### Computed values of mean nearest-neighbour distance and work function across films that contain nickel

The table below lists the mean nearest-neighbour distance and work function of 15 films that contain nickel, calculated with PBE in SIESTA 5.4.2.

```
crystal	crystal structure	film	mean nearest-neighbour distance (Å)	work function (eV)
NiO(110)	–	9 Å, Ni at the surface	1.9832	4.4
FeNi(101)	–	8 Å, Fe at the surface	2.4710	4.6
NiGe(100)	Pnma	10.7 Å	2.3885	4.4
NiPdTeSe(11-20)	P3m1	7.9 Å	2.5118	4.8
Fe5Ni7Cu2(001)	–	9 Å, Cu at the surface	2.4485	4.3
TlNi2S2(101)	–	7 Å, S at the surface	2.3789	4.5
NiPt2RuSi4(110)	–	9 Å, Ru at the surface	2.3636	4.9
NiSi2(111)	fluorite	15.7 Å	2.3498	4.5
Ni2SiGe(010)	Pmc2_1	5.8 Å	2.2972	4.1
AlNi(110)	CsCl type	14.2 Å	2.4791	4.5
NiSi(100)	–	10 Å, Si at the surface	2.2977	4.7
AlCoNi(11-20)	P3m1	6.5 Å	2.4036	4.1
Ni2PI(100)	Pmn2_1	3.5 Å	2.2005	4.8
SrNi2Ge2(101)	I4/mmm	11.5 Å	2.4916	4.2
Ni4Si3Ge(100)	–	10 Å, Ge at the surface	2.3261	4.5
```

Dividing the table into the 4 crystals that contain germanium and the remainder gives mean work functions of 4.3 eV and 4.6 eV, respectively. The work function and the mean nearest-neighbour distance do not appear to be related in any systematic way here.